The table lists the surface energy and density of states near the Fermi level of 18 films that contain tantalum, all calculated with LDA in GPAW 26.7.0.

| crystal | crystal structure | film | surface energy (J/m²) | DOS within 0.2 eV of the Fermi level (states/eV per atom) |
|---|---|---|---|---|
| Ta2VC3(001) | Immm | 4.6 Å | 4.11 | 0.7 |
| TaMo4(110) | I4/m | 9.9 Å | 3.56 | 0.7 |
| TaNbN2(11-20) | P-6m2 | 7.3 Å | 3.49 | 0.5 |
| TaVC2(10-10) | R-3m | 3.5 Å | 3.25 | 0.6 |
| HfTaN2(11-20) | P-6m2 | 4.5 Å | 2.94 | 0.7 |
| TaNbC2(11-20) | P-6m2 | 9.0 Å | 2.92 | 0.6 |
| TaNbAsP(100) | Imm2 | 8.3 Å | 2.89 | 0.7 |
| TiTaWMo(010) | Cmm2 | 6.8 Å | 2.88 | 1.2 |
| Ta3Nb2(001) | C2/m | 5.1 Å | 2.81 | 1.1 |
| TiTaSi4(110) | F222 | 8.2 Å | 2.80 | 0.5 |
| TaSi2(0001) | P6_222 | 4.4 Å | 2.48 | 0.6 |
| TiTaSi2Ge2(110) | F222 | 8.4 Å | 2.44 | 0.6 |
| TaSiGe(010) | Fdd2 | 10.9 Å | 2.14 | 0.6 |
| Hf2Ta3(100) | C2/m | 13.8 Å | 2.13 | 1.2 |
| Ta2NbAl9(100) | C2/m | 13.6 Å | 1.91 | 0.4 |
| TiTaGe2(010) | Amm2 | 4.5 Å | 1.91 | 1.0 |
| TaGeC2(10-10) | P6_3mc | 5.6 Å | 1.88 | 0.2 |
| TaMnGe4(100) | C2/m | 16.3 Å | 1.28 | 0.6 |

Of the crystals in the table, Ta2VC3(001) has the highest surface energy, at 4.11 J/m², and TaMnGe4(100) the lowest, at 1.28 J/m². As far as this table goes, the surface energy does not follow the density of states near the Fermi level in any clear way.